**Calculated minimum direct gap, effective hole mass and formation energy for crystals that contain yttrium**

This entry collects minimum direct gap, effective hole mass and formation energy for 11 crystals that contain yttrium. None of the values is measured: I calculated all of them in VASP 6.6.1 with PBE. I cannot tell from these calculations whether every one of these crystals can be made. Some are known only on paper.

```
crystal    structure  minimum direct gap (eV)  hole mass (mₑ)  formation energy (eV/atom)
YScGaN3         C2/c                      1.0           0.286                      −1.099
YSc2Al3N6       C2/m                      0.8           0.297                      −1.246
YSc2InN4      P4/mmm                      0.3           0.366                      −1.239
YAl3N4          C2/m                      2.2           0.528                      −1.160
Y2GeS4         I-4m2                      1.4           0.615                      −1.480
LaYZnO4         I4mm                      2.5           0.712                      −2.701
LuYO3           R-3c                      3.6           0.783                      −3.489
YClO          P4/nmm                      5.1           0.972                      −3.096
YAlGa2N4       P-42m                      2.0           1.242                      −0.796
YAlO3           P3m1                      2.9           1.377                      −3.019
LaYSc2O6       P-6m2                      3.2           2.056                      −3.505
```

A higher formation energy mostly goes with a smaller minimum direct gap in this table. Compare YAlGa2N4 and YSc2Al3N6. Although the formation energy of YAlGa2N4 (−0.796 eV/atom) is higher than that of YSc2Al3N6 (−1.246 eV/atom), the minimum direct gap of YAlGa2N4 (2.0 eV) is larger than that of YSc2Al3N6 (0.8 eV). Taking only the 5 crystals that contain oxygen, I get a mean formation energy of −3.162 eV/atom. For the rest the mean is −1.170 eV/atom. The formation energy ranges from −3.505 eV/atom for LaYSc2O6 to −0.796 eV/atom for YAlGa2N4.